## Computed density and lattice parameter a for a set of crystals of the CsCl type

We collect here the density and lattice parameter a of 10 crystals of the CsCl type. Each value was computed with SevenNet-0 using SevenNet 0.13.0.

<table>
<tr><th>crystal</th><th>density (g/cm³)</th><th>a (Å)</th></tr>
<tr><td>FeCo</td><td>8.268</td><td>2.85</td></tr>
<tr><td>AlSn</td><td>5.309</td><td>3.57</td></tr>
<tr><td>PrMg</td><td>4.572</td><td>3.92</td></tr>
<tr><td>BaCa</td><td>2.835</td><td>4.70</td></tr>
<tr><td>InSn</td><td>7.065</td><td>3.80</td></tr>
<tr><td>AuIr</td><td>19.967</td><td>3.19</td></tr>
<tr><td>TiOs</td><td>13.297</td><td>3.10</td></tr>
<tr><td>GaSn</td><td>6.555</td><td>3.63</td></tr>
<tr><td>ScCu</td><td>5.224</td><td>3.26</td></tr>
<tr><td>YZn</td><td>5.577</td><td>3.58</td></tr>
</table>

Where the lattice parameter a is larger, the density is usually lower. One exception concerns InSn and ScCu. Of the two, InSn has the larger lattice parameter a, at 3.80 Å compared with 3.26 Å. Its density of 7.065 g/cm³ is nevertheless higher than the 5.224 g/cm³ found for ScCu. Moving one element down its group gives the series AlSn 5.309 g/cm³, GaSn 6.555 g/cm³, InSn 7.065 g/cm³. The density goes up with each step. Across the table, the density is highest for AuIr and lowest for BaCa. The two values are 19.967 g/cm³ and 2.835 g/cm³.